A table of effective hole mass and transverse speed of sound for crystals of space group R-3

For each of 6 crystals of space group R-3, the table shows the effective hole mass and transverse speed of sound. These are calculated values (PBE, GPAW).

```
crystal    hole mass (mₑ)  transverse speed of sound (km/s)
La2TiPbO6            0.86                              2.47
ScAlO3               2.08                              5.01
AlInS3               0.73                              2.89
BePdF6               3.16                              3.11
MgTiSe3              0.31                              2.41
CdSnS3               0.82                              1.54
```

Of all entries, ScAlO3 has the highest transverse speed of sound (5.01 km/s) and CdSnS3 the lowest transverse speed of sound (1.54 km/s). The transverse speed of sound mostly goes up with the effective hole mass. La2TiPbO6 and AlInS3 are an exception. La2TiPbO6 has a larger effective hole mass than AlInS3 (0.86 mₑ and 0.73 mₑ), but a lower transverse speed of sound (2.47 km/s and 2.89 km/s).